Calculated volume per atom, density of states near the Fermi level and formation energy for crystals of three elements

This entry gives volume per atom, density of states near the Fermi level and formation energy for 10 crystals of three elements. The values come from rev-vdW-DF2 calculations in VASP.

```
crystal,volume per atom (Å³),DOS within 0.2 eV of the Fermi level (states/eV per atom),formation energy (eV/atom)
Zr2TiSe6 (C2/m),23.912,0.175,-1.2812
Sn2Te2C (I4/mmm),23.203,0.385,0.5831
YTaSe4 (P-6m2),24.633,1.074,-0.8985
PtMoTe4 (C2/m),25.725,0.499,-0.1252
NbPt2Se6 (P-3m1),21.617,0.372,-0.5023
GeSn3C6 (R3m),13.146,0.180,0.9765
WPbSe4 (P2/m),24.587,0.356,-0.2321
Zn2TeSe (C2/m),23.906,0.276,-0.2436
GeBi2Se4 (R-3m),25.668,0.445,-0.0865
TlGeTe3 (P-31m),31.741,0.512,-0.0308
```

TlGeTe3 has the largest volume per atom in the table, 31.741 Å³. GeSn3C6 has the smallest volume per atom, 13.146 Å³. The density of states near the Fermi level follows the volume per atom in most cases. A larger volume per atom tends to mean a higher density of states near the Fermi level. Zr2TiSe6 goes against this: its volume per atom is larger than that of NbPt2Se6 (23.912 Å³ against 21.617 Å³), yet its density of states near the Fermi level is lower (0.175 states/eV per atom against 0.372 states/eV per atom). PtMoTe4 against YTaSe4 is likewise an exception. Volume per atom: 25.725 Å³ for PtMoTe4, 24.633 Å³ for YTaSe4. Density of states near the Fermi level: 0.499 states/eV per atom for PtMoTe4, 1.074 states/eV per atom for YTaSe4. So PtMoTe4 has the larger volume per atom but the lower density of states near the Fermi level.